Results for crystals that contain silicon: formation energy, density and volume per atom

The table lists the formation energy, density and volume per atom of 15 crystals that contain silicon, calculated with LDA in CP2K 2026.2. The mean atomic mass is not a result of the calculations. It follows from the formula.

```
crystal       structure  formation energy (eV/atom)  mean atomic mass (u)  density (g/cm³)  volume per atom (Å³)
Mg2SiO4          I4/mmm                       -2.72                    20              3.7                  8.99
Zn2SiGeN4            Pc                       -0.86                    36              5.7                 10.48
Si5C3             P-43m                        0.18                    22              3.0                 12.15
MoSi2            P6_222                       -0.50                    51              6.5                 13.01
Si3Bi4O12         I-43d                       -2.16                    59              7.0                 13.92
ZrSi3O8            P3m1                       -3.01                    25              2.2                 19.49
MgSiP2           Pna2_1                       -0.41                    29              2.3                 20.50
SiGe              P-6m2                        0.03                    50              4.1                 20.58
Ca6SiBiN2         Fm-3m                       -1.02                    51              3.9                 21.51
Si2Sn      antifluorite                        0.78                    58              4.4                 21.99
Si3Sn            P2_1/m                        0.15                    51              3.8                 22.30
YInMoSiS8         I-4m2                       -0.77                    49              3.5                 22.97
Si5Sn3             Amm2                        0.14                    62              4.3                 24.05
SiSn        zinc blende                        0.14                    73              4.7                 25.88
Ag2SiTe3         Cmc2_1                        0.00                   104              6.0                 29.02
```

A higher mean atomic mass mostly goes with a larger volume per atom. Si3Bi4O12 and YInMoSiS8 do not follow this: Si3Bi4O12 has the higher mean atomic mass (59 u against 49 u), but its volume per atom is smaller (13.92 Å³ against 22.97 Å³). MoSi2 and MgSiP2 also depart from the trend. The mean atomic mass of MoSi2 is higher, 51 u compared with 29 u, but its volume per atom of 13.01 Å³ is smaller than the 20.50 Å³ of MgSiP2.